This table holds calculated density and mean nearest-neighbour distance for 7 crystals that contain arsenic. The method was PBE, and the program was GPAW 26.7.0. Mean atomic mass is a property of the formula, not an output of the calculations.

<table>
<tr><th>crystal</th><th>structure</th><th>mean atomic mass (u)</th><th>density (g/cm³)</th><th>mean nearest-neighbour distance (Å)</th></tr>
<tr><td>CdPtAs2</td><td>R3m</td><td>114.33</td><td>7.6</td><td>2.467</td></tr>
<tr><td>Lu2Al2InAs</td><td>Amm2</td><td>98.94</td><td>7.7</td><td>2.870</td></tr>
<tr><td>Nb6As5P</td><td>C2</td><td>80.25</td><td>7.7</td><td>2.595</td></tr>
<tr><td>AlGa2SbAs2</td><td>P1</td><td>73.01</td><td>4.7</td><td>2.520</td></tr>
<tr><td>Al2Ga2SbAs3</td><td>R3m</td><td>67.49</td><td>4.4</td><td>2.511</td></tr>
<tr><td>Si3As4</td><td>P-43m</td><td>54.85</td><td>4.1</td><td>2.428</td></tr>
<tr><td>Al3AsP2</td><td>Pmn2_1</td><td>36.30</td><td>2.8</td><td>2.400</td></tr>
</table>

In most cases, where the mean nearest-neighbour distance is larger, the density is higher. The trend fails for AlGa2SbAs2 against CdPtAs2. Mean nearest-neighbour distance: 2.520 Å and 2.467 Å. Density: 4.7 g/cm³ and 7.6 g/cm³. The density of AlGa2SbAs2 is lower despite the larger mean nearest-neighbour distance. Of all entries, Lu2Al2InAs shows the largest mean nearest-neighbour distance, 2.870 Å. At the other end is Al3AsP2, with 2.400 Å.